The table holds 13 sheets that contain tin. It lists their ionisation energy and minimum direct gap. CP2K was used to compute these with LDA.

```
crystal                    form  ionisation energy (eV)  minimum direct gap (eV)
Sn2BiSb3Te8            2 layers                     4.9                      0.3
GeSnSe4            single layer                     5.8                      0.4
GeSnSe2S2          single layer                     5.9                      0.4
ZrTiSn2Se8         single layer                     5.9                      0.5
Sn2Se3S            single layer                     6.2                      0.8
GeSn2Se6           single layer                     5.9                      0.8
ZrTiSn2S8          single layer                     6.7                      0.9
SnSe2                  2 layers                     6.1                      0.9
ZrSnSe3S           single layer                     6.1                      1.0
Sn2SeS             single layer                     4.6                      1.0
GeSn2S6            single layer                     6.7                      1.5
SnS2         parallel, S over S                     6.9                      1.7
SnF4                   2 layers                    11.3                      3.8
```

The highest ionisation energy belongs to SnF4, with 11.3 eV. The lowest belongs to Sn2SeS, with 4.6 eV. The ionisation energy mostly grows with the minimum direct gap. A few crystals may break this pattern. Compare Sn2SeS with GeSnSe2S2. The minimum direct gap is larger for Sn2SeS, at 1.0 eV against 0.4 eV. The ionisation energy of Sn2SeS, 4.6 eV, is nevertheless lower than that of GeSnSe2S2, 5.9 eV. ZrSnSe3S and ZrTiSn2S8 likewise go against the tendency. The minimum direct gap of ZrSnSe3S (1.0 eV) is larger than that of ZrTiSn2S8 (0.9 eV). Even so, the ionisation energy of ZrSnSe3S (6.1 eV) is lower than that of ZrTiSn2S8 (6.7 eV). Split the table by whether the crystals contain selenium. The 8 that do have a mean ionisation energy of 5.8 eV. The rest have 7.3 eV.